## Change in volume per atom and distance to the site's neighbours of point defects in crystals that contain gallium

We calculated the change in volume per atom and distance to the site's neighbours of 16 point defects in crystals that contain gallium with PBEsol, using GPAW 26.7.0, and collected the results in the table.

```
crystal      crystal structure                      defect  change in volume (%)  mean distance to neighbours (Å)
Al3Ga2InAs6               P3m1                     16.7% C                -8.390                            2.236
LuGa3               Cu3Au type                    12.5% Ta                -1.451                            2.872
AgGaS2                   I-42d                    12.5% Pt                -0.999                            2.368
Ga2CdSe4                   I-4  Ag-doped, cell of 35 atoms                -0.564                            2.578
Ga2AsN                    P3m1                    12.5% Ge                -0.473                            2.390
Ga5Pd                   I4/mcm  Cu-doped, cell of 24 atoms                -0.388                            2.622
Ga6SbAs5                    R3                      10% Si                -0.368                            2.408
TaGa3                   I4/mmm  Al-doped, cell of 36 atoms                -0.024                            2.809
AlGa2As3                    Cm  Si-doped, cell of 24 atoms                 0.366                            2.418
GaAlAs2                   P3m1  Ti-doped, cell of 36 atoms                 0.485                            2.483
GaIn2Sb2As                P3m1  Te-doped, cell of 36 atoms                 0.813                            2.839
Al3Ga4As7                  R3m  Hg-doped, cell of 42 atoms                 0.838                            2.586
Nb3Ga                    Pm-3n  Sb-doped, cell of 32 atoms                 0.948                            2.915
Al2Ga2InAs5                R3m                      20% Ge                 1.009                            2.524
Ga5BAs6                   P3m1  Mg-doped, cell of 48 atoms                 2.148                            2.537
GaF3                      R-3c                     4.17% S                 4.650                            2.273
```

The change in volume per atom does not follow the distance to the site's neighbours in any clear way here.